### Calculated mean nearest-neighbour distance and work function of films that contain rubidium

I used VASP with PBE to calculate the mean nearest-neighbour distance and work function of 6 films that contain rubidium. The table collects the results.

| crystal | crystal structure | film | mean nearest-neighbour distance (Å) | work function (eV) |
|---|---|---|---|---|
| CsRb(110) | CsCl type | 8.1 Å | 5.083 | 2.114 |
| Rb3PtO2(100) | P4_2/mnm | 9.7 Å | 2.317 | 2.147 |
| Rb2NaBi3(110) | – | 7 Å, Rb at the surface | 3.451 | 2.238 |
| RbBaSr2Mg4(010) | – | 8 Å, Rb at the surface | 3.323 | 2.438 |
| Rb2Pd3Se4(010) | Fddd | 5.7 Å | 2.619 | 3.526 |
| RbC8(10-10) | P6/mmm | 4.3 Å | 1.485 | 4.238 |

The mean nearest-neighbour distance and the work function tend to move in opposite directions, with some exceptions. The tendency does not hold for RbBaSr2Mg4(010) and Rb3PtO2(100). The mean nearest-neighbour distance of RbBaSr2Mg4(010) is larger (3.323 Å against 2.317 Å), but its work function (2.438 eV) is larger than that of Rb3PtO2(100) (2.147 eV).